# Computed density and mean nearest-neighbour distance for a set of crystals that contain gallium

The following table reports calculated density and mean nearest-neighbour distance for 13 crystals that contain gallium. The calculations were made with PBE, and the unnamed code was used throughout. The mean atomic mass is not a result of the calculations. It follows directly from the chemical formula.

```
crystal      structure  density (g/cm³)  mean atomic mass (u)  mean nearest-neighbour distance (Å)
GaInAsP     I2_12_12_1              4.8                  72.6                               2.4746
Al2GaBN4            Pm              4.1                  23.8                               1.7488
GaIn3P4             Cm              4.5                  67.3                               2.4851
Ti2GaCuO6       P4/mmm              4.7                  32.5                               2.0688
Ga2BC2          I4/mmm              5.1                  34.9                               1.7003
AlGaIn2P4         Amm2              4.0                  56.3                               2.4448
Ga3Au            Pm-3n              9.0                 101.5                               2.7298
AlGaAsN           P3m1              4.5                  46.4                               2.0768
AlGa2N3             R3              5.1                  34.7                               1.9300
LaGaB2O6            R3              4.5                  32.6                               1.5533
GaCo         CsCl type              8.9                  64.3                               2.4955
Al2Ga2AsP3         R3m              3.5                  45.2                               2.3960
Ga6Sb2As3P        P3m1              6.1                  76.5                               2.6643
```

A tendency is apparent: the mean atomic mass is mostly higher in those crystals where the mean nearest-neighbour distance is larger. Compare Ti2GaCuO6 and Ga2BC2: the mean nearest-neighbour distance is larger for Ti2GaCuO6 (2.0688 Å against 1.7003 Å), whereas the mean atomic mass of Ti2GaCuO6 is lower (32.5 u against 34.9 u). This does not follow the tendency.